Using PET-OMat-S in UPET, we obtain the density and volume per atom of 12 crystals that contain arsenic. The table below lists the results.

| crystal | density (g/cm³) | volume per atom (Å³) |
|---|---|---|
| Fe2Ni2AsP (R-3m) | 7.404 | 12.5 |
| AlInAs2 (I-42d) | 4.601 | 26.3 |
| BaFe2As2 (I4/mmm) | 6.577 | 20.1 |
| GaAl3As4 (P-43m) | 3.958 | 23.6 |
| Al6Sb3AsP2 (Pmm2) | 3.585 | 25.6 |
| Al2Ga3As3P2 (R3m) | 4.053 | 22.5 |
| In4CdAs4S (R3m) | 5.161 | 29.1 |
| AlGa4SbAs4 (Imm2) | 4.842 | 24.9 |
| YCo2Au2As2 (Pm) | 10.341 | 17.2 |
| AlGaIn4Sb4As2 (Cm) | 5.186 | 31.8 |
| CrAs (NiAs type) | 6.397 | 16.5 |
| Al4AsN3 (Amm2) | 3.510 | 13.3 |

YCo2Au2As2 has the highest density in the table, 10.341 g/cm³, and Al4AsN3 has the lowest, 3.510 g/cm³. We find no clear connection between the volume per atom and the density of these crystals. The density of a crystal equals its mean atomic mass divided by its volume per atom. With mass in u and volume in Å³, multiplying this ratio by 1.6605 gives the density in g/cm³.